This table reports calculated elastic constant C33 and Young's modulus for 14 crystals that contain bismuth. All values come from MACE-MPA-0 calculations performed in MACE 0.3.16.

| crystal | C33 (GPa) | Young's modulus (GPa) |
|---|---|---|
| K2TaBiO6 (P4/mmm) | 255.7 | 193.69 |
| ScAlBi2O6 (R-3) | 197.0 | 160.59 |
| AlRuBi2O6 (R-3) | 157.9 | 123.85 |
| Ni2SnBi (P-6m2) | 130.0 | 109.17 |
| MgTiNi2Bi2 (R3m) | 121.5 | 98.56 |
| CsLiBi2O6 (R3) | 105.0 | 84.09 |
| Li2VBiO6 (R3) | 99.5 | 83.60 |
| Lu2BiSb (R-3m) | 86.0 | 82.61 |
| BaFe2BiP (I4mm) | 88.1 | 82.10 |
| Mn3Cr3Bi2 (P-6m2) | 144.8 | 80.00 |
| Al4GaBiAs4 (R3m) | 117.7 | 72.56 |
| ZnPbBi2O6 (R3) | 91.6 | 57.68 |
| NiBi4 (P4/nbm) | 45.1 | 28.13 |
| InAgBi2 (P-6m2) | 67.2 | 25.48 |

Of all entries, K2TaBiO6 has the highest Young's modulus and InAgBi2 the lowest Young's modulus, at 193.69 GPa and 25.48 GPa respectively. Crystals with a higher Young's modulus tend to have a higher elastic constant C33 as well, although the trend is not without exceptions. CsLiBi2O6 and Mn3Cr3Bi2 go against this tendency. CsLiBi2O6 has the higher Young's modulus of the two (84.09 GPa against 80.00 GPa). Yet its elastic constant C33 is lower: 105.0 GPa against 144.8 GPa. The 6 crystals that contain oxygen have a mean Young's modulus of 117.25 GPa, compared with 72.33 GPa for the remaining ones. It should be kept in mind that such calculations do not show whether every one of these crystals can be synthesised. Some are known only on paper.